Calculations with PBE in the unnamed plane-wave code gave the density and volume per atom of 6 crystals of two elements, which are listed in the table. No calculation was needed for the mean atomic mass, which followed from the formula.

| crystal | density (g/cm³) | mean atomic mass (u) | volume per atom (Å³) |
|---|---|---|---|
| Ca3Nb (Cu3Au type) | 2.9 | 53.29 | 30.86 |
| BiO5 (P-43m) | 5.8 | 48.16 | 13.88 |
| GaSb (I4mm) | 6.0 | 95.74 | 26.39 |
| Cd3S (Cu3Au type) | 6.9 | 92.32 | 22.12 |
| WSe2 (fluorite) | 9.5 | 113.93 | 19.89 |
| Hf2O3 (Pc) | 10.0 | 81.00 | 13.48 |

Of all entries, Hf2O3 had the highest density, at 10.0 g/cm³, and Ca3Nb the lowest, at 2.9 g/cm³. In most pairs of crystals, the one with the higher density had the smaller volume per atom. An example that did not follow was Cd3S against BiO5. The density was 6.9 g/cm³ for Cd3S and 5.8 g/cm³ for BiO5, yet the volume per atom of Cd3S (22.12 Å³) was larger than that of BiO5 (13.88 Å³). Although the atoms of Cd3S take up more room than those of BiO5, Cd3S has the higher density. This is because its mean atomic mass, 92.32 u, exceeds that of BiO5, 48.16 u, by enough to outweigh the larger volume.